For 12 crystals with the wurtzite structure, the lattice parameter c and mean nearest-neighbour distance given below were calculated with vdW-DF-cx using VASP 6.6.1. The mean atomic mass is given by the composition alone and requires no calculation of the crystal.

| crystal | c (Å) | mean atomic mass (u) | mean nearest-neighbour distance (Å) |
|---|---|---|---|
| MgSe | 6.81 | 52 | 2.5776 |
| HfN | 5.59 | 96 | 2.1068 |
| MgS | 6.44 | 28 | 2.4513 |
| InN | 5.74 | 64 | 2.1632 |
| AlN | 5.00 | 20 | 1.8955 |
| SiSn | 7.01 | 73 | 2.6054 |
| BN | 4.22 | 12 | 1.5652 |
| AlSb | 7.19 | 74 | 2.6744 |
| ZnS | 6.24 | 49 | 2.3300 |
| AlP | 6.36 | 29 | 2.3713 |
| WN | 6.46 | 99 | 1.9993 |
| AlAs | 6.61 | 51 | 2.4640 |

In most pairs of crystals, the one whose mean nearest-neighbour distance is larger also has the larger lattice parameter c. Take ZnS and WN. The mean nearest-neighbour distance of ZnS is larger, 2.3300 Å against 1.9993 Å, but its lattice parameter c, 6.24 Å, is smaller than that of WN, 6.46 Å.